The following table reports calculated ionisation energy, band gap and electron affinity for 6 films with (110) faces. The calculations were made with PBEsol+D3(BJ), and PySCF 2.15.1 was used throughout. All structures used here were first relaxed with PBEsol.

| crystal | crystal structure | film | ionisation energy (eV) | band gap (eV) | electron affinity (eV) |
|---|---|---|---|---|---|
| CsCl(110) | rock salt | 4.9 Å | 5.556 | 4.393 | 1.2 |
| CdSe(110) | zinc blende | 4.3 Å | 5.765 | 1.940 | 3.8 |
| InP(110) | zinc blende | 12.5 Å | 5.200 | 1.081 | 4.1 |
| GeS2(110) | I-42d | 5.9 Å | 6.287 | 1.900 | 4.4 |
| InAgS2(110) | I-42d | 8.2 Å | 5.876 | 1.180 | 4.7 |
| AlP(110) | zinc blende | 11.6 Å | 5.937 | 1.159 | 4.8 |

The electron affinity generally increases with the ionisation energy. Where the ionisation energy is higher, the electron affinity is for the most part larger too. Compare CsCl(110) and InP(110): the ionisation energy is higher for CsCl(110) (5.556 eV against 5.200 eV), whereas the electron affinity of CsCl(110) is smaller (1.2 eV against 4.1 eV). This does not follow the tendency. At the upper end of the range in ionisation energy stands GeS2(110), with 6.287 eV. At the lower end stands InP(110), with 5.200 eV.